The table lists the Young's modulus and heat capacity at 300 K of 12 crystals that contain caesium. All values were calculated with PBEsol in VASP.

| crystal | Young's modulus (GPa) | isobaric heat capacity at 300 K (J/(K·mol of atoms)) |
|---|---|---|
| Cs3RbF4 (Pm-3m) | 30.29 | 26 |
| CsRb3I4 (Pm-3m) | 12.92 | 26 |
| Cs2PtC2 (P-3m1) | 42.00 | 21 |
| Cs2HF (P4/mmm) | 23.96 | 23 |
| CsYS2 (R-3m) | 68.92 | 24 |
| Cs2HgO2 (I4/mmm) | 25.69 | 24 |
| CsK3I4 (Pm-3m) | 13.99 | 26 |
| CsRb3Pd2C4 (Cm) | 37.24 | 22 |
| Cs2RbI3 (P-3m1) | 19.11 | 28 |
| CsLiSe (P4/nmm) | 32.10 | 24 |
| CsBr (rock salt) | 14.81 | 26 |
| CsKBr2 (P4/mmm) | 16.77 | 27 |

In most cases, the Young's modulus is lower where the heat capacity at 300 K is higher. This is a tendency, not a rule. Cs2RbI3 is an exception. Its heat capacity at 300 K is higher than that of CsRb3I4 (28 J/(K·mol of atoms) against 26 J/(K·mol of atoms)). Yet its Young's modulus is higher: 19.11 GPa against 12.92 GPa. Cs3RbF4 and Cs2HF are another exception. Cs3RbF4 has the higher heat capacity at 300 K (26 J/(K·mol of atoms) against 23 J/(K·mol of atoms)), but its Young's modulus is higher: 30.29 GPa against 23.96 GPa. Of the crystals listed, 3 contain iodine. On average their Young's modulus is 15.34 GPa. The other crystals average 32.42 GPa. CsYS2 has the highest Young's modulus in the table, 68.92 GPa. CsRb3I4 has the lowest Young's modulus, 12.92 GPa.